# Density, static permittivity and refractive index of crystals that contain sulfur

The numbers below are calculated, not measured. They give density, static permittivity and refractive index for 6 crystals that contain sulfur, from PBEsol runs in VASP.

```
crystal,structure,density (g/cm³),static relative permittivity,long-wavelength refractive index
Na3TaS4,P-43m,1.9,3,1.5
Mg2ZnS3,I-4m2,2.7,7,2.2
Mg3ZnSeS3,Pmm2,2.9,7,2.2
Sr2PtSO6,C2/m,5.9,10,2.0
K2SnAs2S6,P-3,3.2,12,2.5
Sr4TeS3,Pm-3m,4.1,14,2.3
```

Density and static permittivity tend to go together. Where the density is higher, the static permittivity is usually higher too. It doesn't hold for every pair. Sr2PtSO6 has a density of 5.9 g/cm³ and K2SnAs2S6 one of 3.2 g/cm³. Still, the static permittivity of Sr2PtSO6 (10) is lower than that of K2SnAs2S6 (12).